I've put the density and mean nearest-neighbour distance of 13 crystals of space group P-6m2 into the table below. The figures come from PET-OMAD-S calculations run in UPET. I worked out the mean atomic mass from each formula, so it isn't a product of the calculations.

| crystal | density (g/cm³) | mean nearest-neighbour distance (Å) | mean atomic mass (u) |
|---|---|---|---|
| LiO | 2.3 | 1.787 | 11.5 |
| Ti2P4S | 2.9 | 2.351 | 36.0 |
| KSrCO3F | 3.1 | 1.825 | 29.4 |
| GaCu2Si2B | 5.4 | 2.325 | 44.0 |
| HfTi7S8 | 5.5 | 2.454 | 48.1 |
| SrTaSe2 | 6.9 | 2.715 | 106.6 |
| TiTaAlC | 8.0 | 2.300 | 67.0 |
| Ti4HgPbC2 | 8.8 | 2.333 | 77.9 |
| TaNb3N4 | 10.0 | 2.206 | 64.5 |
| Mg2AlGaAu4 | 10.9 | 2.691 | 116.6 |
| Pt2SnBi | 14.0 | 2.742 | 179.5 |
| VW4N5 | 14.5 | 2.148 | 85.6 |
| TaNbIr6 | 20.3 | 2.721 | 178.4 |

In most cases a larger mean nearest-neighbour distance goes with a higher mean atomic mass, although there are exceptions. Ti2P4S goes against this: its mean nearest-neighbour distance is larger than that of VW4N5 (2.351 Å against 2.148 Å), yet its mean atomic mass is lower (36.0 u against 85.6 u). Pt2SnBi has the largest mean nearest-neighbour distance in the table, at 2.742 Å, and LiO the smallest, at 1.787 Å. With a mean nearest-neighbour distance of 2.715 Å, SrTaSe2 is very close to TaNbIr6 at 2.721 Å. Their mean atomic mass is another matter, at 106.6 u and 178.4 u respectively.